The values in this table come from TPSS calculations in VASP and cover the band gaps of 13 crystals of space group P4/mmm that contain tin. The crystal structures come from a prior relaxation with r2SCAN. The mean atomic mass column derives from the formula of each crystal, not from the calculations.

```
crystal    mean atomic mass (u)  band gap (eV)
Ca2TiSnO6                  34.3           3.08
SrTi2SnO6                  39.8           1.55
SrCaSn2O6                  46.1           1.79
KYSn2O6                    46.1           1.81
Sr2NbSnO6                  48.3           0.00
Ca2SnPbO6                  50.2           0.38
Ti2SnPbO6                  51.8           1.25
Ba2ZrSnO6                  58.1           2.50
HfSnO4                     60.2           0.98
Ba2SnPbO6                  69.7           0.00
La2SnPbO6                  70.0           0.00
Cd3SnTe4                  120.8           0.00
InAuSn2                   137.3           0.00
```

The 3 crystals that contain titanium have a mean band gap of 1.96 eV, the others a mean of 0.75 eV. Crystals with a larger band gap mostly have a lower mean atomic mass. The tendency does not hold between HfSnO4 and Sr2NbSnO6: the band gap is 0.98 eV for HfSnO4 and 0.00 eV for Sr2NbSnO6, but the mean atomic mass is 60.2 u for HfSnO4 and 48.3 u for Sr2NbSnO6, so HfSnO4 has the higher mean atomic mass.